Computed Fermi velocity, density and mean nearest-neighbour distance of crystals that contain scandium

Here 6 crystals that contain scandium appear with their Fermi velocity, density and mean nearest-neighbour distance, each computed with PBE+rVV10L using VASP.

| crystal | structure | mean Fermi velocity (×10⁵ m/s) | density (g/cm³) | mean nearest-neighbour distance (Å) |
|---|---|---|---|---|
| ScCd | CsCl type | 3.291 | 5.98 | 3.0508 |
| ScCu2 | I4/mmm | 4.960 | 6.31 | 2.6791 |
| ScRu | CsCl type | 5.178 | 7.40 | 2.7715 |
| ScPt | CsCl type | 7.226 | 11.17 | 2.8510 |
| ScAg | CsCl type | 4.410 | 6.34 | 2.9623 |
| ScHf | Cmmm | 2.510 | 8.11 | 3.0879 |

The Fermi velocity ranges from 2.510 ×10⁵ m/s for ScHf to 7.226 ×10⁵ m/s for ScPt. Crystals with a larger mean nearest-neighbour distance mostly have a lower Fermi velocity. ScPt and ScCu2 go against this tendency: ScPt has the larger mean nearest-neighbour distance (2.8510 Å against 2.6791 Å), yet its Fermi velocity is higher (7.226 ×10⁵ m/s against 4.960 ×10⁵ m/s).